The table below lists the longitudinal speed of sound, elastic constant C12 and elastic constant C13 of 9 crystals of space group P4/mmm, all calculated with PBE in Quantum ESPRESSO. A calculation of this kind does not establish that a crystal can be made, and some of the crystals considered here exist only on paper.

| crystal | longitudinal speed of sound (km/s) | C12 (GPa) | C13 (GPa) |
|---|---|---|---|
| RbKH2 | 3.48 | 7.3 | 6 |
| BaSrTeO | 3.87 | 31.1 | 14 |
| BaSrSeO | 4.29 | 37.4 | 19 |
| NaLaAsI | 3.77 | 40.4 | 11 |
| BaSrSO | 4.72 | 41.3 | 23 |
| Y2PN | 6.56 | 64.7 | 44 |
| Ba2NbAlO6 | 6.81 | 100.9 | 100 |
| Al2CuRh | 5.93 | 122.4 | 132 |
| TiTaCN | 7.44 | 245.4 | 127 |

If the crystals are compared in pairs, the one with the higher elastic constant C12 mostly has the higher longitudinal speed of sound too. An exception is found in NaLaAsI and BaSrTeO, where the crystal with the higher elastic constant C12, NaLaAsI (40.4 GPa against 31.1 GPa), has the lower longitudinal speed of sound, 3.77 km/s against 3.87 km/s. The highest longitudinal speed of sound in the table belongs to TiTaCN (7.44 km/s), the lowest to RbKH2 (3.48 km/s). The 3 crystals that contain strontium have a mean longitudinal speed of sound of 4.29 km/s, compared with 5.67 km/s for the rest.